**Calculated density and mean nearest-neighbour distance across crystals of space group I4/mmm that contain oxygen**

For 9 crystals of space group I4/mmm that contain oxygen, we calculated density and mean nearest-neighbour distance with PET-MAD-S 1.6+D3(BJ) as implemented in UPET, and the results are collected below. The formula alone gives the mean atomic mass, so that column does not depend on the calculations.

```
crystal,density (g/cm³),mean nearest-neighbour distance (Å),mean atomic mass (u)
Bi2SeO2,9.6,2.50,105.79
BaSr2Hf4PbO12,8.4,2.22,71.29
Zr3TiO8,6.0,2.14,37.46
Cs2HgO2,5.9,2.34,99.68
BaO2,5.8,1.87,56.44
Sr2TiO4,5.1,2.10,41.01
Y2Ti2S2O5,4.3,2.14,37.97
Ca4ZnO5,3.9,2.24,30.57
CaO2,3.4,1.81,24.03
```

On the whole, the mean atomic mass follows the density: a crystal with a higher density usually has a higher mean atomic mass. The tendency does not hold for Zr3TiO8 and BaO2. The density is 6.0 g/cm³ for Zr3TiO8 and 5.8 g/cm³ for BaO2, while the mean atomic mass is 37.46 u and 56.44 u respectively, so the mean atomic mass of Zr3TiO8 is lower. Why is BaO2 less dense than Zr3TiO8 when its atoms are heavier? Each atom takes up more room (16.29 Å³ against 10.44 Å³), and that explains it. At one end of the density range we find Bi2SeO2 with 9.6 g/cm³, and at the other end CaO2 with 3.4 g/cm³. The density hardly separates Zr3TiO8 (6.0 g/cm³) from Cs2HgO2 (5.9 g/cm³), while the mean atomic mass does: 37.46 u for Zr3TiO8, 99.68 u for Cs2HgO2.